In Quantum ESPRESSO, with PBE, the surface energy, mean nearest-neighbour distance and density of states near the Fermi level were calculated for 12 films that contain carbon, and the table reports the results.

| crystal | crystal structure | film | surface energy (J/m²) | mean nearest-neighbour distance (Å) | DOS within 0.2 eV of the Fermi level (states/eV per atom) |
|---|---|---|---|---|---|
| ZrC(110) | rock salt | 5.0 Å | 3.3 | 2.29 | 0.535 |
| ZrInCN(110) | P4/mmm | 9.3 Å | 0.8 | 2.21 | 0.210 |
| HfTiC2(010) | Pmmn | 6.8 Å | 1.6 | 2.19 | 0.177 |
| TaNbC2(11-20) | R-3m | 7.9 Å | 3.2 | 2.15 | 0.488 |
| Nb3CN2(11-20) | P-6m2 | 9.0 Å | 2.7 | 2.15 | 0.519 |
| WC(11-20) | WC type | 8.8 Å | 3.8 | 2.14 | 0.392 |
| Ta4WC5(100) | I4/m | 10.6 Å | 1.9 | 2.13 | 0.330 |
| Si5Ge3C2(100) | I-4m2 | 7.1 Å | 0.9 | 2.10 | 0.220 |
| Ti2CN(10-10) | P-3m1 | 5.2 Å | 2.3 | 2.05 | 0.769 |
| WSiC2(11-20) | R3m | 7.8 Å | 1.9 | 1.90 | 0.415 |
| MoSi2C3(010) | Imm2 | 9.7 Å | 1.5 | 1.85 | 0.355 |
| LaC2(110) | I4/mmm | 11.2 Å | 0.5 | 1.75 | 0.368 |

Where the surface energy is higher, the density of states near the Fermi level is usually higher too. With a surface energy of 1.6 J/m², HfTiC2(010) exceeds LaC2(110) (0.5 J/m²) in this respect, yet the density of states near the Fermi level of HfTiC2(010), 0.177 states/eV per atom, is lower than that of LaC2(110), 0.368 states/eV per atom. Of all entries, WC(11-20) shows the highest surface energy and LaC2(110) the lowest, with 3.8 J/m² and 0.5 J/m² respectively.